Listed below are the shear modulus and transverse speed of sound of 13 crystals that contain potassium, as calculated with SevenNet-0 in SevenNet 0.13.0.

```
crystal          structure  shear modulus (GPa)  transverse speed of sound (km/s)
KLiTa2O6              Cmmm                96.92                              3.84
KAsO2                 R-3m                42.61                              3.18
KMnF3     cubic perovskite                26.55                              2.86
KZr2AlO6              Amm2                23.65                              2.80
KMnH3     cubic perovskite                22.68                              2.83
KAuSeO6               P312                19.53                              2.01
KInRh         half-Heusler                17.92                              1.83
ThK2F6               P-62m                17.35                              1.91
KFeF3     cubic perovskite                16.83                              2.20
K2O           antifluorite                14.56                              2.51
KBa4Bi3O            I4/mcm                11.92                              1.45
K2BaGeO4               I-4                10.83                              1.76
KCl              rock salt                 6.65                              1.86
```

A broad positive relation between shear modulus and transverse speed of sound is seen: the crystals with a higher shear modulus mostly show a higher transverse speed of sound. Counter to the trend, KInRh shows a transverse speed of sound of 1.83 km/s, which is lower than the 2.51 km/s found for K2O, even though KInRh has the higher shear modulus (17.92 GPa against 14.56 GPa). The highest shear modulus in the table is found for KLiTa2O6 (96.92 GPa), and the lowest shear modulus for KCl (6.65 GPa).